The formation energy, density and band gap of 11 crystals that contain indium were computed with PBE+D3 in VASP. The table collects the results. With PBE+D3, calculated band gaps are usually smaller than measured values.

| crystal | formation energy (eV/atom) | density (g/cm³) | band gap (eV) |
|---|---|---|---|
| Al3Ga2InP6 (P31m) | -0.4962 | 3.39 | 1.542 |
| Ga3InS4 (P3m1) | -0.6707 | 4.07 | 1.218 |
| Al3Ga2InAs6 (P31m) | -0.3877 | 4.52 | 0.741 |
| AlInAs2 (P-4m2) | -0.3501 | 4.70 | 0.611 |
| Ga3InSe4 (P3m1) | -0.5682 | 5.05 | 0.518 |
| In5AsP4 (I-4) | -0.2445 | 4.85 | 0.355 |
| AlGaIn2As4 (P-42m) | -0.3131 | 5.02 | 0.191 |
| AgInTe2 (R3m) | -0.2145 | 5.88 | 0.000 |
| In3Te4 (Fd-3m) | -0.2493 | 5.87 | 0.000 |
| CaIn2Si2 (P4mm) | 0.0521 | 3.94 | 0.000 |
| GaIn3As4 (P-43m) | -0.2576 | 5.40 | 0.000 |

Crystals with a larger band gap mostly have a lower formation energy. The tendency does not hold for Al3Ga2InAs6 and Ga3InSe4. Although the band gap of Al3Ga2InAs6 is larger (0.741 eV against 0.518 eV), its formation energy is higher (-0.3877 eV/atom against -0.5682 eV/atom). In5AsP4 and GaIn3As4 likewise depart from the trend. Of the two, In5AsP4 has the larger band gap (0.355 eV and 0.000 eV). The formation energy of In5AsP4 (-0.2445 eV/atom) is nonetheless higher than that of GaIn3As4 (-0.2576 eV/atom).